### Computed densities of selected crystals that contain lanthanum

The densities given here for 9 crystals that contain lanthanum are calculated values (MACE-MPA-0, MACE). Mean atomic masses were computed from the formula of each crystal and are not results of the calculations. These results do not show that every listed crystal can be prepared. Some of the structures are hypothetical.

```
crystal       structure  mean atomic mass (u)  density (g/cm³)
La2Sc2SiSn         I4mm                    86            5.228
La2CdS4          spinel                    74            4.203
LaTaO4             C2/m                    64            6.263
La2MoN2O2         P-6m2                    62            6.326
La5ScO9              Cm                    59            6.050
CsLaNb2O7        P4/mmm                    52            5.292
La2Ag2Si3O10     I4/mmm                    43            6.312
NaLaTi2O6          Pmm2                    35            4.898
LaYH6O6             P-6                    24            4.051
```

No clear relation between the density and the mean atomic mass is apparent in this table.